### Computed band gaps of selected crystals that contain nitrogen

The band gaps of 10 crystals that contain nitrogen were calculated with PBEsol, using FLEUR, and are collected in the table. Geometries were taken from a prior relaxation with PBE. The mean atomic mass follows from the formula alone and was not calculated.

```
crystal             mean atomic mass (u)  band gap (eV)
MgSiN2 (Pna2_1)                    20.10            3.9
AlGa2N3 (P3m1)                     34.74            2.1
YAl2N3 (Immm)                      30.82            1.3
Sc3AlN4 (Pm)                       27.23            1.0
Sc2AlGaN4 (P4/mmm)                 30.33            0.2
Ga3P2N (P3m1)                      47.52            0.0
HfVN2 (P-6m2)                      64.36            0.0
HfMo2N3 (P-6m2)                    68.74            0.0
Ta2VN3 (P-6m2)                     75.81            0.0
TaWN2 (P-6m2)                      98.20            0.0
```

In most cases, the mean atomic mass is lower where the band gap is larger. AlGa2N3 and Sc3AlN4 depart from this tendency. AlGa2N3 has the larger band gap (2.1 eV against 1.0 eV), yet its mean atomic mass (34.74 u) is higher than that of Sc3AlN4 (27.23 u).